# Crystals of space group Cm that contain arsenic: band gap and volume per atom

The following band gap and volume per atom values were obtained from GPAW 26.7.0 calculations with LDA. The set comprised 9 crystals of space group Cm that contain arsenic.

```
crystal       band gap (eV)  volume per atom (Å³)
Ba2Mg4BiAs3            0.57                 27.31
AlGa3In2As6            0.23                 23.89
Al2In3BAs6             0.30                 22.88
AlGa4As5               0.74                 22.34
Mg6SbAs3               0.59                 21.51
Al2Ga2AsP3             1.37                 20.63
AlGaIn2B2As6           0.16                 20.36
TaReWAsP2              0.00                 14.73
B4As3P                 0.97                 12.78
```

No clear relation between the band gap and the volume per atom was found in this table.